Calculated density and lattice parameter a of crystals with the bcc structure

The table lists the density and lattice parameter a of 14 crystals with the bcc structure. All values were calculated with PBE+D3(BJ) in VASP 6.6.1.

| crystal | density (g/cm³) | a (Å) |
|---|---|---|
| Li | 0.63 | 3.31 |
| Al | 2.77 | 3.19 |
| Ti | 4.89 | 3.19 |
| Ga | 6.35 | 3.32 |
| Sn | 7.51 | 3.74 |
| Zn | 7.52 | 3.07 |
| Cr | 7.70 | 2.82 |
| Cd | 8.56 | 3.52 |
| Tm | 8.79 | 4.00 |
| Ag | 10.53 | 3.24 |
| Bi | 11.54 | 3.92 |
| Ru | 12.09 | 3.03 |
| Ta | 16.95 | 3.29 |
| Pt | 21.17 | 3.13 |

For these crystals, knowing the density does not help to guess the lattice parameter a. Pt has the highest density, with 21.17 g/cm³. Li has the lowest, with 0.63 g/cm³.